The table below lists the volume per atom, formation energy and density of 10 crystals of three elements, calculated with MACE-MPA-0 in MACE. The mean atomic mass in the table is not a result of the calculations but follows directly from the formula.

| crystal | volume per atom (Å³) | mean atomic mass (u) | formation energy (eV/atom) | density (g/cm³) |
|---|---|---|---|---|
| GaPO4 (C222_1) | 15.550 | 27 | -2.309 | 2.931 |
| ZnGeO3 (Ibam) | 14.633 | 37 | -1.702 | 4.221 |
| Al7NiCu4 (Pmmm) | 15.778 | 42 | -0.145 | 4.401 |
| Zr3TiO8 (P-4m2) | 11.417 | 37 | -3.341 | 5.449 |
| CsTlI2 (P4/mmm) | 44.545 | 148 | -1.193 | 5.509 |
| Cu7AgO4 (P2/m) | 13.792 | 51 | -0.460 | 6.188 |
| GaIn3N4 (P3m1) | 15.066 | 59 | -0.063 | 6.478 |
| ZnPbTe2 (R-3m) | 29.193 | 132 | -0.289 | 7.505 |
| CuAu2Sn3 (P-6m2) | 22.379 | 136 | -0.132 | 10.062 |
| LaOs2Si2 (I4/mmm) | 18.191 | 115 | -0.713 | 10.507 |

Mean atomic mass and density follow each other loosely: the crystals with a higher mean atomic mass are mostly those with a higher density. An exception is found for CsTlI2 and LaOs2Si2: CsTlI2 has the higher mean atomic mass of the two (148 u against 115 u), yet its density is lower (5.509 g/cm³ against 10.507 g/cm³). Density is mean atomic mass divided by volume per atom. The atoms of CsTlI2 are heavier, but each takes up more room (44.545 Å³ compared with 18.191 Å³ for LaOs2Si2), and this is why CsTlI2 ends up the less dense of the two. Of all entries, LaOs2Si2 has the highest density, at 10.507 g/cm³, while GaPO4 has the lowest density, at 2.931 g/cm³.